What follows is a table of 7 selenium interstitials. The maximum gap near the Fermi level, defect formation energy and maximum shift of a host atom in it were calculated at the PBE+D3(BJ) level with the unnamed plane-wave code.

```
crystal  crystal structure                                                                       defect  max. gap near the Fermi level (eV)  defect formation energy (eV)  max. shift of a host atom (Å)
SiSe2                 Ibam                                            Se interstitial, cell of 49 atoms                               1.476                           1.4                           1.15
InSe              P6_3/mmc  Se interstitial, −4.5% biaxial strain in the (0001) plane, cell of 33 atoms                               1.012                           1.2                           1.03
HfSeS                 P3m1  Se interstitial, +1.5% biaxial strain in the (0001) plane, cell of 28 atoms                               0.814                           2.1                           1.18
WSeS                  C2/m                                            Se interstitial, cell of 25 atoms                               0.611                           3.0                           2.96
Ga2TeSe              P-6m2                                            Se interstitial, cell of 33 atoms                               0.411                           1.6                           2.04
Se                  P3_121                                            Se interstitial, cell of 28 atoms                               0.394                           1.7                           1.14
GaSe                   R3m    Se interstitial, +2% biaxial strain in the (0001) plane, cell of 65 atoms                               0.253                           0.7                           1.05
```

Of all the entries, the Se interstitial in GaSe has the lowest defect formation energy (0.7 eV), while the Se interstitial in WSeS has the highest (3.0 eV). As a rough rule, crystals with a higher defect formation energy here also tend to have a larger maximum shift of a host atom, though not in every case. The Se interstitial in InSe and the Se interstitial in GaSe go against the trend. The defect formation energy is higher for the Se interstitial in InSe (1.2 eV versus 0.7 eV), but the maximum shift of a host atom of the Se interstitial in InSe (1.03 Å) is smaller than that of the Se interstitial in GaSe (1.05 Å).